Computed lattice parameter c and maximum zone-centre phonon frequency without LO shift of crystals of space group P6_422 that contain silicon

The table lists lattice parameter c and maximum zone-centre phonon frequency without LO shift for 6 crystals of space group P6_422 that contain silicon. We compute every value with PBEsol, running VASP.

<table>
<tr><th>crystal</th><th>c (Å)</th><th>max. phonon at Γ, no LO shift (cm⁻¹)</th></tr>
<tr><td>WSi2</td><td>6.6060</td><td>419</td></tr>
<tr><td>MoSi2</td><td>6.5706</td><td>417</td></tr>
<tr><td>NbSi2</td><td>6.5676</td><td>398</td></tr>
<tr><td>VSi2</td><td>6.3176</td><td>427</td></tr>
<tr><td>CrSi2</td><td>6.3160</td><td>483</td></tr>
<tr><td>SiO2</td><td>5.5664</td><td>1179</td></tr>
</table>

Of all these crystals, SiO2 shows the smallest lattice parameter c at 5.5664 Å, while WSi2 reaches 6.6060 Å, the largest lattice parameter c here. When the maximum zone-centre phonon frequency without LO shift goes up, the lattice parameter c mostly goes down. WSi2 breaks this: its maximum zone-centre phonon frequency without LO shift is 419 cm⁻¹ against 398 cm⁻¹ for NbSi2, so it has the higher maximum zone-centre phonon frequency without LO shift, yet its lattice parameter c of 6.6060 Å is larger than the 6.5676 Å of NbSi2.